# Crystals that contain phosphorus and their calculated band gaps

Calculations with VASP 6.6.1 at the G0W0@r2SCAN level supply the band gaps of the 9 crystals that contain phosphorus assembled in the table. The geometries entering these calculations stem from an earlier relaxation with r2SCAN. Unlike the other entries, the mean atomic mass is taken from the formula rather than from the calculations.

| crystal | structure | mean atomic mass (u) | band gap (eV) |
|---|---|---|---|
| Rb2Mg2SbP | P4mm | 62.0 | 2.1 |
| Al7Sb2As2P3 | R3m | 48.2 | 1.0 |
| Ga2AsP | Cm | 61.3 | 2.0 |
| In3As2P | I-4m2 | 87.5 | 0.6 |
| Al3As2P | I-4m2 | 43.6 | 2.3 |
| CsP2H5O8 | P-1 | 20.5 | 8.9 |
| PNO | Cc | 20.3 | 7.7 |
| In3SbP2 | I-4m2 | 88.0 | 0.5 |
| Ga3As2P | I-4m2 | 65.0 | 2.0 |

In most of these crystals a higher mean atomic mass is matched by a smaller band gap, although this holds as a tendency rather than a rule. One departure from the trend concerns Rb2Mg2SbP and Al7Sb2As2P3. Although the mean atomic mass of Rb2Mg2SbP is higher, at 62.0 u compared with 48.2 u, its band gap is larger, 2.1 eV against 1.0 eV. For the 5 crystals that contain arsenic, the mean band gap comes to 1.6 eV, and for the remaining crystals to 4.8 eV.